Density and volume per atom were calculated for 9 crystals that contain arsenic with MACE-MPA-0 in MACE 0.3.16 and are collected below. The mean atomic mass needs no calculation and is given from the formula.

| crystal | density (g/cm³) | volume per atom (Å³) | mean atomic mass (u) |
|---|---|---|---|
| Al4AsPN2 (Pm) | 3.23 | 15.56 | 30 |
| Al5SbAs2P2 (I-4m2) | 3.34 | 23.27 | 47 |
| In4As3P (Pm) | 5.14 | 28.87 | 89 |
| SnAs2Te2S2 (I-4m2) | 5.42 | 25.72 | 84 |
| In3Sb2As (Cmc2_1) | 5.42 | 33.83 | 110 |
| In6Sb2As2PN (P1) | 5.58 | 27.97 | 94 |
| LaAl2AsO6 (R32) | 5.63 | 10.73 | 36 |
| Ba2SbAsO6 (P4/mmm) | 6.35 | 14.84 | 57 |
| CrCoAsP (P3m1) | 6.75 | 13.34 | 54 |

The largest volume per atom belongs to In3Sb2As (33.83 Å³) and the smallest to LaAl2AsO6 (10.73 Å³). Crystals with a larger volume per atom mostly have a higher mean atomic mass as well. Al4AsPN2 vs CrCoAsP: the volume per atom of Al4AsPN2 is larger (15.56 Å³ vs 13.34 Å³), its mean atomic mass lower (30 u vs 54 u). Contrary to the trend. Averaged over the 3 crystals that contain indium, the volume per atom is 30.22 Å³. Over the rest it is 17.24 Å³.